### Survey of net spin moment per atom outside the frozen 4f shells, formation energy and lattice parameter c in crystals of space group P-6

Using VASP with PBE, we computed the net spin moment per atom outside the frozen 4f shells, formation energy and lattice parameter c for a set of 8 crystals of space group P-6, listed in the table that follows. The mean atomic mass listed for each crystal is fixed by its formula and is not an outcome of the calculations.

```
crystal       net moment per atom, without frozen 4f (μB)  formation energy (eV/atom)  c (Å)  mean atomic mass (u)
Tm2Mn3Ni9P7                                          0.03                       -0.74   3.56                  59.4
Tb2Mn12Si7                                           1.15                       -0.40   3.58                  55.9
Tb2Co12P7                                            0.24                       -0.81   3.59                  59.1
Er2Fe6Co6P7                                          0.19                       -0.81   3.60                  59.0
NdErFe12P7                                           0.04                       -0.70   3.66                  57.1
Dy2Ni12P7                                            0.00                       -0.78   3.69                  59.3
Tm2Ni12As7                                           0.00                       -0.52   3.81                  74.6
Li9Tb2Co3As7                                         0.14                       -0.56   3.84                  51.5
```

- Splitting the table helps here: crystals that contain terbium (3 of them) average 0.51 μB in net spin moment per atom outside the frozen 4f shells, the remaining ones 0.05 μB.
- There is a general tendency for a larger net spin moment per atom outside the frozen 4f shells to come with a lower mean atomic mass, with some exceptions.
- Not every crystal fits, though. Tb2Co12P7 has a net spin moment per atom outside the frozen 4f shells of 0.24 μB against 0.04 μB for NdErFe12P7, but its mean atomic mass, at 59.1 u, is higher than the 57.1 u of NdErFe12P7.